# Computed density of states near the Fermi level, net spin moment per atom and work function of films that contain manganese

For 10 films that contain manganese, density of states near the Fermi level, net spin moment per atom and work function were calculated with PBEsol in Quantum ESPRESSO and are given in the table.

```
crystal        crystal structure                     film  DOS within 0.2 eV of the Fermi level (states/eV per atom)  net moment per atom (μB)  work function (eV)
MnCoMoB4(001)                  –  12 Å, Mn at the surface                                                      0.426                       0.1                 4.6
MnCoS2(10-10)              P-3m1                    5.7 Å                                                      0.694                       0.3                 5.2
MnTe2(001)                  Pa-3                   12.6 Å                                                      0.884                       0.7                 4.5
MnAlCo2(110)             Heusler                    6.0 Å                                                      1.030                       1.1                 4.8
CaMnSn(100)               P4/nmm                   11.1 Å                                                      0.833                       1.2                 3.5
MnZn(110)              CsCl type                    4.2 Å                                                      1.392                       1.6                 4.5
Mn2As(100)                     –   7 Å, Mn at the surface                                                      0.745                       1.7                 4.1
Mn2CoO3(001)                Immm                    8.9 Å                                                      0.793                       2.0                 3.8
MnFe2Ni2(110)                  –   8 Å, Mn at the surface                                                      1.048                       2.1                 4.3
MnO(001)                       –  11 Å, Mn at the surface                                                      0.412                       2.4                 3.1
```

Of the crystals listed, MnO(001) had the largest net spin moment per atom, 2.4 μB, and MnCoMoB4(001) the smallest net spin moment per atom, 0.1 μB. A tendency showed between work function and net spin moment per atom: as one rose, the other mostly fell. The comparison of MnFe2Ni2(110) with CaMnSn(100) ran the other way. With 4.3 eV against 3.5 eV, MnFe2Ni2(110) had the larger work function, yet its net spin moment per atom of 2.1 μB was larger than the 1.2 μB of CaMnSn(100).